For 13 crystals that contain germanium, the effective electron mass and minimum direct gap were calculated with rSCAN in VASP 6.6.1 and collected in the table below. Relaxed structures were taken from prior PBE calculations. Unlike the other columns, the mean atomic mass came directly from the formula of each crystal.

| crystal | electron mass (mₑ) | minimum direct gap (eV) | mean atomic mass (u) |
|---|---|---|---|
| ZnGeN2 (Pna2_1) | 0.182 | 2.054 | 41.5 |
| Ge5SnN8 (Pm) | 0.214 | 1.782 | 42.4 |
| SiGe3SnPbN8 (Pm) | 0.237 | 0.962 | 48.9 |
| In2Ge2O7 (C2/m) | 0.246 | 2.336 | 44.3 |
| Ge2SnTe2Se (P3m1) | 0.249 | 0.659 | 99.7 |
| HfGe5N8 (Pm) | 0.257 | 2.030 | 46.7 |
| ZrSiGe3SnN8 (Pm) | 0.300 | 1.796 | 40.6 |
| Mg2GeSnO6 (R3) | 0.321 | 3.709 | 33.6 |
| HfGeSn2O8 (Cm) | 0.328 | 2.788 | 51.4 |
| Si2GeSnO8 (Pm) | 0.329 | 2.656 | 31.3 |
| Si3Ge3N8 (R-3m) | 0.345 | 3.102 | 29.6 |
| LaTaGe2O8 (I-4m2) | 0.446 | 3.507 | 49.4 |
| HfGeO4 (P2/c) | 0.829 | 4.396 | 52.5 |

The effective electron mass was largest for HfGeO4 and smallest for ZnGeN2, with values of 0.829 mₑ and 0.182 mₑ. In most pairs of crystals, the one with the larger effective electron mass also had the larger minimum direct gap. Not every pair followed it. Ge2SnTe2Se had a larger effective electron mass than ZnGeN2 (0.249 mₑ against 0.182 mₑ), but a minimum direct gap of 0.659 eV, which was smaller than the 2.054 eV of ZnGeN2. The effective electron mass was about the same for In2Ge2O7 (0.246 mₑ) and Ge2SnTe2Se (0.249 mₑ), while the minimum direct gap was not: 2.336 eV for In2Ge2O7, 0.659 eV for Ge2SnTe2Se.